**Crystals of space group Cm that contain boron: density, formation energy and mean nearest-neighbour distance**

We take 11 crystals of space group Cm that contain boron and compare their density, formation energy and mean nearest-neighbour distance, calculated with PBEsol using VASP. No calculation is needed for the mean atomic mass, since the formula fixes it.

| crystal | density (g/cm³) | mean atomic mass (u) | formation energy (eV/atom) | mean nearest-neighbour distance (Å) |
|---|---|---|---|---|
| Al4GaBN6 | 3.84 | 22.71 | -1.178 | 1.79 |
| Al4InBN6 | 4.24 | 26.47 | -1.039 | 1.80 |
| VMn3Al2B4 | 5.71 | 31.30 | -0.566 | 2.00 |
| AlGa4BN6 | 5.42 | 33.39 | -0.741 | 1.80 |
| Ga3B3As2N4 | 5.58 | 37.29 | -0.122 | 1.77 |
| AlGa4BP6 | 3.74 | 41.88 | -0.325 | 2.22 |
| Al2B4Sb2AsP3 | 4.14 | 42.38 | 0.024 | 2.12 |
| Al3B2SbAs4 | 4.31 | 52.40 | 0.067 | 2.27 |
| In5BN6 | 6.74 | 55.75 | -0.003 | 1.95 |
| AlGa4BAs6 | 5.03 | 63.85 | -0.190 | 2.32 |
| AlGa4BSb6 | 5.43 | 87.27 | 0.044 | 2.52 |

AlGa4BSb6 has the largest mean nearest-neighbour distance in the table, 2.52 Å, while Ga3B3As2N4 has the smallest, 1.77 Å. As the mean atomic mass goes up, the mean nearest-neighbour distance mostly goes up with it. In5BN6 breaks this: its mean atomic mass is higher than that of AlGa4BP6, 55.75 u against 41.88 u, yet its mean nearest-neighbour distance is smaller, 1.95 Å against 2.22 Å. One limit of these calculations is that they do not show whether the crystals can be made. Some of them are purely on paper.